### Computed band gap and effective electron mass of crystals of space group Pmc2_1

The table summarizes the band gap and effective electron mass computed for 9 crystals of space group Pmc2_1, using the PBE method as implemented in VASP.

```
crystal,band gap (eV),electron mass (mₑ)
GaAlSb2,0.35,0.034
MgCdSn2O6,1.34,0.201
YGaN2,1.19,0.244
MgZnGe2O6,2.22,0.269
ZrGeO4,2.10,0.470
Li2TaNbS6,0.60,0.614
WGeO5,2.22,0.652
ScNbO4,3.12,2.748
YNbO4,2.90,2.961
```

In most cases, the effective electron mass is larger where the band gap is larger. This tendency is not followed by MgCdSn2O6 and Li2TaNbS6. Although the band gap of MgCdSn2O6 is larger (1.34 eV against 0.60 eV), its effective electron mass of 0.201 mₑ is smaller than the 0.614 mₑ of Li2TaNbS6. For the 3 crystals that contain niobium, the effective electron mass averages 2.108 mₑ, against 0.312 mₑ for all other entries.